# Crystals of three elements: elastic constant C33, elastic constant C11, Young's modulus and elastic constant C12

Calculated values of elastic constant C33, elastic constant C11, Young's modulus and elastic constant C12 are given below for 9 crystals of three elements. All were obtained with MACE-MPA-0 using MACE.

```
crystal            C33 (GPa)  C11 (GPa)  Young's modulus (GPa)  C12 (GPa)
MoSn3S8 (R-3m)         72.63      70.62                  54.01      20.42
MgCdS2 (I-42d)         64.23      63.60                  44.68      47.79
Ga3InO6 (R3)          264.66     313.71                 197.38     151.99
Nb3CN2 (R32)          694.25     539.07                 329.64     243.20
TiNbCo6 (P4/mmm)      273.82     293.91                 253.17     163.37
TiCrC (R3m)           159.69     310.38                 147.16     123.47
GaCuO2 (R3m)           89.74     188.18                  68.99     128.90
MnFe2Co9 (P4/mmm)     170.06     178.61                 155.51     125.43
Ti7Al4Ag3 (P4mm)      179.08     196.00                 148.39      73.13
```

Of all entries, the Young's modulus is highest for Nb3CN2 (329.64 GPa) and lowest for MgCdS2 (44.68 GPa). Where the elastic constant C33 is higher, the Young's modulus is, as a rule, higher too. An exception is formed by Ti7Al4Ag3 and MnFe2Co9: the elastic constant C33 of Ti7Al4Ag3 (179.08 GPa) is higher than that of MnFe2Co9 (170.06 GPa), yet its Young's modulus (148.39 GPa) is lower than that of MnFe2Co9 (155.51 GPa).